### Density, minimum optical phonon frequency and minimum direct gap of crystals of space group P-3m1

Listed here are 14 crystals of space group P-3m1, each with its density, minimum optical phonon frequency and minimum direct gap as calculated in CP2K at the optB88-vdW level.

```
crystal,density (g/cm³),min. optical phonon at Γ (cm⁻¹),minimum direct gap (eV)
GeSn2Te2Se,5.835,-67.2,0.25
Ge2Sb2Te5,5.960,-61.8,0.47
Y2Ge2Te5,5.515,-43.3,1.00
Ge3I4Br2,4.635,-26.9,1.10
HfSnSe4,6.406,18.7,0.97
TiSnS4,3.780,19.2,0.51
GaInS2,4.177,20.0,0.63
HfSnS4,5.131,22.6,1.65
SnSeS,4.998,27.7,0.67
PtSnS4,5.760,31.5,1.29
Zr3HfSe8,5.811,56.6,0.51
SrCa2As2,3.458,95.9,1.78
La2SO2,5.664,102.5,3.46
Hf2CN4,8.220,115.2,2.84
```

Looking at the density, the values span from 3.458 g/cm³ for SrCa2As2 to 8.220 g/cm³ for Hf2CN4. No clear trend links the minimum direct gap to the density in the data shown here.

Where the table gives a negative phonon frequency, the value is really imaginary, and this tells us that the structure as written is not stable.